The table lists 9 crystals that contain bismuth with their minimum optical phonon frequency, maximum zone-centre phonon frequency without LO shift and formation energy, calculated with PBEsol in VASP 6.6.1.

```
crystal        structure  min. optical phonon at Γ (cm⁻¹)  max. phonon at Γ, no LO shift (cm⁻¹)  formation energy (eV/atom)
Cs2LiBiI6         P4/mmm                           -37.99                                189.22                      -1.180
ScNiBi      half-Heusler                           180.72                                224.12                      -0.690
Al3GaBiAs3           R3m                            32.43                                360.49                      -0.218
Ba2TaBiS6          Fm-3m                          -113.23                                446.03                      -1.208
GaBiO3          P6_3/mmc                            51.26                                675.38                      -1.522
GaCu2BiO4          P-3m1                            30.41                                690.01                      -0.979
NbBiO4              Cmmm                          -172.15                                732.68                      -2.073
Sr2TaBiO6            R-3                            46.81                                755.54                      -2.634
NaZr2BiO6         P4/mmm                          -168.29                                770.82                      -2.573
```

Al3GaBiAs3 has the highest formation energy (-0.218 eV/atom) and Sr2TaBiO6 the lowest formation energy (-2.634 eV/atom). Crystals with a higher formation energy mostly have a lower maximum zone-centre phonon frequency without LO shift. Against the tendency, the maximum zone-centre phonon frequency without LO shift of Al3GaBiAs3 is higher than that of Cs2LiBiI6 (360.49 cm⁻¹ against 189.22 cm⁻¹), although Al3GaBiAs3 has the higher formation energy (-0.218 eV/atom against -1.180 eV/atom). GaCu2BiO4 and Ba2TaBiS6 likewise depart from the tendency. The formation energy of GaCu2BiO4 is higher (-0.979 eV/atom against -1.208 eV/atom), but its maximum zone-centre phonon frequency without LO shift, at 690.01 cm⁻¹, is higher than the 446.03 cm⁻¹ of Ba2TaBiS6.

Imaginary phonon frequencies are recorded in the table with a negative sign. Any such entry shows that the structure is not stable in this form.